The table below lists the band gaps of 8 crystals of space group Cm, calculated with r2SCAN in VASP 6.6.1. With PBEsol, the crystal structures had been relaxed prior to the calculations reported here. Mean atomic masses were obtained from the formulas, not from the calculations. These results say nothing about whether each crystal can be made. Several exist only on paper.

| crystal | mean atomic mass (u) | band gap (eV) |
|---|---|---|
| MgZnTe2 | 86 | 2.1 |
| In3CuSn | 105 | 0.0 |
| Mg3SnO4 | 32 | 2.4 |
| Hf2Ti2NbN5 | 62 | 0.0 |
| ZrGePb2N4 | 79 | 2.1 |
| TaNb2AsP2 | 84 | 0.0 |
| SrTaPbBiO6 | 78 | 2.3 |
| ScAl7N8 | 22 | 4.6 |

Across the table, band gap and mean atomic mass tend to move in opposite directions: where the band gap is larger, the mean atomic mass is mostly lower. One case against the tendency: MgZnTe2, with a larger band gap than Hf2Ti2NbN5 (2.1 eV against 0.0 eV), has a mean atomic mass of 86 u, which is higher than the 62 u of Hf2Ti2NbN5.